Sheets that contain platinum: band gap and mean nearest-neighbour distance

Here we list band gap and mean nearest-neighbour distance for 9 sheets that contain platinum. The calculations used rVV10 and were run in the unnamed plane-wave code.

| crystal | form | band gap (eV) | mean nearest-neighbour distance (Å) |
|---|---|---|---|
| PdPtTe4O10 | 2 layers | 0.47 | 1.9468 |
| Pt4SeS3O4 | 2 layers | 0.00 | 2.2538 |
| PtMoSeS3 | 2 layers | 0.20 | 2.4258 |
| VPtSnS6 | 2 layers | 0.00 | 2.4282 |
| PtGeSe2S2 | single layer | 1.11 | 2.4714 |
| Pt2Sn3S10 | 2 layers | 1.23 | 2.5112 |
| Pt2Sn2Se5S3 | single layer | 1.31 | 2.5410 |
| PtSe2 | single layer | 1.23 | 2.5577 |
| PtSnSe4 | single layer | 0.77 | 2.6006 |

As a rule of thumb, a larger mean nearest-neighbour distance comes with a larger band gap in this table. Some crystals do not follow it. Compare VPtSnS6 and PdPtTe4O10. VPtSnS6 has the larger mean nearest-neighbour distance, 2.4282 Å against 1.9468 Å. But its band gap is smaller, 0.00 eV against 0.47 eV.